Calculated effective hole mass and effective electron mass of crystals of space group P-4m2

For 18 crystals of space group P-4m2, we calculated effective hole mass and effective electron mass with GLLB-SC, using GPAW 26.7.0. The results are given in the following table. These calculations start from structures that had previously been relaxed with PBEsol. Unlike the other columns, the mean atomic mass is taken from the formula and not from the calculations.

```
crystal     hole mass (mₑ)  electron mass (mₑ)  mean atomic mass (u)
Cd2SeS                 0.3                0.13                 83.96
BeHgS2                 0.4                0.21                 68.43
AlInAs2                0.2                0.09                 72.91
MgHgSe2                0.3                0.13                 95.71
ZnCd2HgSe4             0.2                0.07                100.83
Al2AsP                 0.3                0.31                 39.96
ScAlN2                 2.3                0.70                 24.99
Si7Ge8Sn               0.2                0.30                 56.02
ZnHgS2                 0.3                0.12                 82.52
ZnBeS2                 0.5                0.44                 34.63
CdZnS2                 0.4                0.19                 60.48
ZnPbS2                 0.6                0.37                 84.17
Be2TeSe                0.3                0.34                 56.15
MgZnCd2Te4             0.3                0.13                103.11
GaBP2                  0.3                0.26                 35.62
ZnCd2HgTe4             0.1                0.06                125.15
ZnCd2HgS4              0.3                0.15                 77.38
MgHgS2                 0.5                0.21                 72.25
```

At the upper end of the effective electron mass column stands ScAlN2 with 0.70 mₑ. At the lower end stands ZnCd2HgTe4 with 0.06 mₑ. When the crystals are compared pairwise, the one with the larger effective electron mass mostly has the lower mean atomic mass. An exception is found in ZnPbS2 and CdZnS2. The effective electron mass is 0.37 mₑ for ZnPbS2 and 0.19 mₑ for CdZnS2, so ZnPbS2 has the larger effective electron mass, while its mean atomic mass, 84.17 u, is higher than that of CdZnS2, 60.48 u.

Not every crystal considered here is necessarily one that can be made. The calculations do not decide this, and some of the structures exist only on paper.